Calculations with PBE in VASP 6.6.1 gave the density and volume per atom of the 13 crystals of space group P6/mmm in this table. The mean atomic mass needs no calculation of the crystal. The formula gives it.

```
crystal  density (g/cm³)  volume per atom (Å³)  mean atomic mass (u)
K2H                  1.1                  41.0                 26.40
AlSn                 3.3                  36.8                 72.85
Sc4PbF2              3.2                  31.8                 60.72
InSb2                6.9                  28.8                119.45
In2Ge                6.7                  25.0                100.76
Al4Ir                4.5                  22.1                 60.03
Hf4H3                8.7                  19.6                102.43
AlAs2                5.1                  19.3                 58.94
TaSi5B2              3.8                  18.7                 42.87
Os2Sn               16.1                  17.1                166.39
Nb2SiO               6.0                  15.9                 57.47
OsMo2               13.7                  15.4                127.38
TaNb2N3              9.3                  12.2                 68.13
```

At 41.0 Å³, the volume per atom of K2H is the largest. At 12.2 Å³, that of TaNb2N3 is the smallest. As a tendency, the density is lower where the volume per atom is larger. InSb2 and TaSi5B2 go against it. Although the volume per atom of InSb2 (28.8 Å³) is larger than that of TaSi5B2 (18.7 Å³), its density (6.9 g/cm³) is higher than the 3.8 g/cm³ of TaSi5B2. Although InSb2 has more volume per atom than TaSi5B2, its mean atomic mass is 119.45 u against 42.87 u. As density is mean atomic mass over volume per atom, this makes InSb2 the denser.